Calculated mean nearest-neighbour distance and minimum direct gap for crystals that contain molybdenum

We run rev-vdW-DF2 calculations in CP2K 2026.2 on 13 crystals that contain molybdenum and collect their mean nearest-neighbour distance and minimum direct gap in the table below.

```json
[
  {"crystal": "WMoS4 (Pm)", "mean nearest-neighbour distance (Å)": 2.418, "minimum direct gap (eV)": 1.61},
  {"crystal": "MoS2 (R3m)", "mean nearest-neighbour distance (Å)": 2.421, "minimum direct gap (eV)": 1.71},
  {"crystal": "Mo2SeS3 (Pmc2_1)", "mean nearest-neighbour distance (Å)": 2.443, "minimum direct gap (eV)": 1.37},
  {"crystal": "Mo2SeS3 (Pmn2_1)", "mean nearest-neighbour distance (Å)": 2.444, "minimum direct gap (eV)": 1.36},
  {"crystal": "WMoSe2S2 (R3m)", "mean nearest-neighbour distance (Å)": 2.463, "minimum direct gap (eV)": 1.46},
  {"crystal": "MoSeS (P6_3mc)", "mean nearest-neighbour distance (Å)": 2.468, "minimum direct gap (eV)": 1.53},
  {"crystal": "Mo4TeSe3S4 (Pm)", "mean nearest-neighbour distance (Å)": 2.478, "minimum direct gap (eV)": 1.10},
  {"crystal": "MoSe2 (P6_3/mmc)", "mean nearest-neighbour distance (Å)": 2.549, "minimum direct gap (eV)": 1.40},
  {"crystal": "MoSe2 (R3m)", "mean nearest-neighbour distance (Å)": 2.549, "minimum direct gap (eV)": 1.47},
  {"crystal": "WMo3Se8 (P-6m2)", "mean nearest-neighbour distance (Å)": 2.550, "minimum direct gap (eV)": 1.28},
  {"crystal": "W3MoSe8 (Pmm2)", "mean nearest-neighbour distance (Å)": 2.551, "minimum direct gap (eV)": 1.12},
  {"crystal": "Mo4Te7S (Cm)", "mean nearest-neighbour distance (Å)": 2.669, "minimum direct gap (eV)": 0.71},
  {"crystal": "WMo3Te6Se2 (P3m1)", "mean nearest-neighbour distance (Å)": 2.699, "minimum direct gap (eV)": 0.92}
]
```

Mean nearest-neighbour distance and minimum direct gap tend to pull in opposite directions here: a larger mean nearest-neighbour distance usually comes with a smaller minimum direct gap. Not every pair follows it. MoSe2 (R3m) has a mean nearest-neighbour distance of 2.549 Å and Mo2SeS3 (Pmn2_1) one of 2.444 Å, but the minimum direct gap of MoSe2 (R3m) is 1.47 eV, which is larger than the 1.36 eV of Mo2SeS3 (Pmn2_1). Compare MoSeS and Mo4TeSe3S4. Their mean nearest-neighbour distance is nearly equal (2.468 Å and 2.478 Å), while their minimum direct gap is clearly apart (1.53 eV and 1.10 eV).